The table holds 7 crystals of three elements. It lists their band gap and effective electron mass. CP2K was used to compute these with PBEsol. The mean atomic mass is not a calculated result. It follows from the formula.

| crystal | structure | mean atomic mass (u) | band gap (eV) | electron mass (mₑ) |
|---|---|---|---|---|
| Zr2Hf3O10 | I4/mmm | 58.53 | 3.491 | 0.92 |
| ZrHf3O8 | P2/m | 62.89 | 3.724 | 0.90 |
| CrMoO6 | Amm2 | 30.49 | 1.445 | 0.86 |
| Na3InF6 | Fm-3m | 29.78 | 4.682 | 0.57 |
| GaAsO4 | P3_121 | 34.77 | 3.073 | 0.42 |
| Ba3Sn2O7 | I4/mmm | 63.45 | 1.345 | 0.30 |
| HfSiC2 | P6_3mc | 57.65 | 1.015 | 0.30 |

The band gap ranges from 1.015 eV to 4.682 eV. The low end is HfSiC2. The high end is Na3InF6. Crystals with a larger band gap mostly have a larger effective electron mass as well. This is a tendency, not a strict rule. Compare Na3InF6 with Zr2Hf3O10. The band gap is larger for Na3InF6, at 4.682 eV against 3.491 eV. The effective electron mass of Na3InF6, 0.57 mₑ, is nevertheless smaller than that of Zr2Hf3O10, 0.92 mₑ.